Computed maximum shift of a host atom and outward shift of the neighbours across point defects in crystals that contain silicon

The table below lists maximum shift of a host atom and outward shift of the neighbours for 9 point defects in crystals that contain silicon. All values were calculated with PBEsol in VASP 6.6.1.

| crystal | crystal structure | defect | max. shift of a host atom (Å) | mean outward shift of neighbours (Å) |
|---|---|---|---|---|
| Zr2TiPtSi4 | Pm | Zr-on-Ti antisite, cell of 32 atoms | 0.08 | 0.0 |
| CoNiSi4 | P4/mmm | Co vacancy, −2% biaxial strain in the (001) plane, cell of 23 atoms | 0.05 | -0.1 |
| SiSn3O8 | R-3 | O vacancy (next to 3 Sn), cell of 23 atoms | 0.24 | -0.1 |
| MgSiP2O8 | Amm2 | P vacancy (site 2 of 2), cell of 23 atoms | 0.41 | -0.1 |
| CaPd2Si2 | I4/mmm | Pd vacancy, cell of 24 atoms | 0.10 | -0.1 |
| ZrBeSi | Cmcm | Si vacancy, +0.75% biaxial strain in the (10-10) plane, cell of 23 atoms | 0.16 | -0.1 |
| SiGe2Sn | Cm | Si-on-Sn antisite (site 2 of 3), cell of 36 atoms | 0.19 | -0.2 |
| ZrSiC2 | P3m1 | Si-on-Zr antisite (site 3 of 3), cell of 36 atoms | 0.26 | -0.2 |
| SiGe7 | Amm2 | Ge vacancy (site 1 of 5), cell of 31 atoms | 0.49 | -0.4 |

Among these crystals, the Ge vacancy in SiGe7 has the largest maximum shift of a host atom (0.49 Å) and the Co vacancy in CoNiSi4 the smallest (0.05 Å). The maximum shift of a host atom and the outward shift of the neighbours broadly move in opposite directions: where the maximum shift of a host atom is larger, the outward shift of the neighbours is mostly smaller. The trend does not hold for the P vacancy in MgSiP2O8 and the Si-on-Sn antisite in SiGe2Sn. Although the P vacancy in MgSiP2O8 has the larger maximum shift of a host atom (0.41 Å versus 0.19 Å), its outward shift of the neighbours of -0.1 Å is larger than the -0.2 Å of the Si-on-Sn antisite in SiGe2Sn.